In this section we turn to 12 crystals of space group P3m1, whose densities of states near the Fermi level were calculated with PBE using CP2K and are set out in the table below. Before these calculations were made, the structures had been relaxed with a different method, r2SCAN. Unlike the other columns, the mean atomic mass requires no calculation of this kind, since it is fixed by the formula alone.

```
crystal     DOS within 0.2 eV of the Fermi level (states/eV per atom)  mean atomic mass (u)
AlInSbP                                                         0.067                    74
LaY                                                             1.487                   114
HfWCN                                                           0.376                    97
AlWN2                                                           0.664                    60
Hf3Nb3C4                                                        0.490                    86
Ru2Mo2P3C                                                       0.640                    62
NbMo3C2N2                                                       0.279                    54
TiTaN2                                                          0.722                    64
TaWSi2C4                                                        0.392                    59
ZrNb3Mo2C3                                                      0.500                    66
Zr3TaAl2C2                                                      0.358                    67
AlMoN2                                                          0.749                    38
```

The densities of states near the Fermi level range from 0.067 states/eV per atom for AlInSbP up to 1.487 states/eV per atom for LaY. As far as this set of crystals is concerned, the density of states near the Fermi level gives no clear indication of the mean atomic mass.